# Densities of states near the Fermi level, crystals that contain carbon

Calculated densities of states near the Fermi level of 8 crystals that contain carbon. Method r2SCAN, program GPAW 26.7.0. Before these calculations, all structures were relaxed with r2SCAN+rVV10. Mean atomic mass comes from the formula alone.

```
crystal  structure  DOS within 0.2 eV of the Fermi level (states/eV per atom)  mean atomic mass (u)
SiPb2C       P-6m2                                                       0.53                113.62
Ge2PbC        P3m1                                                       0.44                 91.12
Ge2SnC        P3m1                                                       0.39                 69.00
SiSn2C       P-6m2                                                       0.36                 69.38
Si2GeC3       P3m1                                                       0.23                 27.47
GeC           P3m1                                                       0.18                 42.32
SiGe2C       P-6m2                                                       0.18                 46.34
SiGeC        P-3m1                                                       0.16                 37.58
```

Density of states near the Fermi level and mean atomic mass tend to rise together in this table. Si2GeC3 and GeC go against this. Si2GeC3 has the higher density of states near the Fermi level (0.23 states/eV per atom against 0.18 states/eV per atom) but a lower mean atomic mass (27.47 u against 42.32 u). The highest density of states near the Fermi level belongs to SiPb2C at 0.53 states/eV per atom, the lowest density of states near the Fermi level to SiGeC at 0.16 states/eV per atom. SiGe2C 0.18 states/eV per atom, SiSn2C 0.36 states/eV per atom, SiPb2C 0.53 states/eV per atom: only one element changes, down a group, and density of states near the Fermi level increases each time.